### Log entry, selenium vacancies: maximum shift of a host atom and outward shift of the neighbours

The table below lists the maximum shift of a host atom and outward shift of the neighbours of 8 selenium vacancies, all calculated with r2SCAN+D3(BJ) in the unnamed code.

```
crystal,crystal structure,defect,max. shift of a host atom (Å),mean outward shift of neighbours (Å)
Al2Se5,C2/m,"Se vacancy (1-fold site), cell of 41 atoms",0.9,-0.2
TeSe,P2,"Se vacancy (next to 1 Se and 1 Te), cell of 23 atoms",0.3,-0.1
W2Te3Se,Pm,"Se vacancy (site 1 of 2), cell of 23 atoms",0.1,0.0
WMoSe2S2,P3m1,"Se vacancy (site 1 of 4), cell of 35 atoms",0.1,0.0
Pt5Te2Se8,P3m1,"Se vacancy (site 8 of 8), cell of 44 atoms",0.2,0.0
ZrHfSn4Se4S8,Cm,"Se vacancy (site 2 of 4), cell of 35 atoms",0.1,0.1
Ta2Sn3Se10,C2/m,"Se vacancy (site 2 of 5), cell of 29 atoms",0.5,0.3
ZrHf2Se6,C2/m,"Se vacancy (next to 1 Hf and 2 Zr), cell of 26 atoms",0.4,0.3
```

Plotting the outward shift of the neighbours against the maximum shift of a host atom for this set gives no clear pattern.